We calculated band gaps for 7 crystals that contain caesium with RPBE, using PySCF. The table gives the results. The crystal structures were relaxed beforehand with PBEsol. The mean atomic mass is not a calculated result but follows from the formula.

\begin{tabular}{lrr}
\hline
crystal & band gap (eV) & mean atomic mass (u) \\
\hline
Cs2LiMoF6 (Fm-3m) & 2.25 & 48.3 \\
CsRb3H4 (Pm-3m) & 2.74 & 49.2 \\
CsK3Se6 (Cm) & 0.77 & 72.4 \\
CsRb3Se6 (Cm) & 0.75 & 86.3 \\
CsPbCl3 (R3m) & 1.92 & 89.3 \\
Cs3I2Br (P4/mmm) & 4.24 & 122.1 \\
Cs3Sb (Fm-3m) & 1.14 & 130.1 \\
\hline
\end{tabular}

The band gap is largest for Cs3I2Br, at 4.24 eV, and smallest for CsRb3Se6, at 0.75 eV. The mean atomic mass varies without clear regard to the band gap. The band gaps here come from RPBE, which usually gives smaller values than measurement.